# Computed band gaps across crystals that contain nitrogen

For 11 crystals that contain nitrogen, the table gives the band gaps. These are calculated values, obtained with PBE+D3(BJ) in CP2K. The crystal structures were relaxed beforehand with PBE, a different method from the one used for the values here. The mean atomic mass is not a calculated result. It follows directly from the chemical formula.

| crystal | band gap (eV) | mean atomic mass (u) |
|---|---|---|
| KSbN2O8 (R-3) | 2.177 | 26.41 |
| Ga5AsP3N (Cm) | 0.202 | 53.05 |
| Ga3AsN2 (I-4m2) | 0.000 | 52.02 |
| AlCu2IN2 (I-4m2) | 0.000 | 51.50 |
| Si5GeN8 (I-4) | 3.579 | 23.22 |
| GaN (zinc blende) | 1.512 | 41.87 |
| AlGa3Sb2N2 (Pmm2) | 0.000 | 63.46 |
| ZnSnN2 (Pca2_1) | 0.000 | 53.03 |
| Al2GaInN4 (Cm) | 1.849 | 36.82 |
| InAlN2 (Pmn2_1) | 0.987 | 42.45 |
| Si3N4 (Fd-3m) | 3.351 | 20.04 |

By and large, the band gap and the mean atomic mass move in opposite directions here: where the band gap is larger, the mean atomic mass is usually lower. There are exceptions, Ga5AsP3N among them. Its band gap (0.202 eV) is larger than that of AlCu2IN2 (0.000 eV), while its mean atomic mass (53.05 u) is higher than that of AlCu2IN2 (51.50 u).

Bear in mind that PBE+D3(BJ) tends to give band gaps below the measured values. Whether a crystal in this list can be made is a separate question that such calculations do not answer, and some exist only on paper.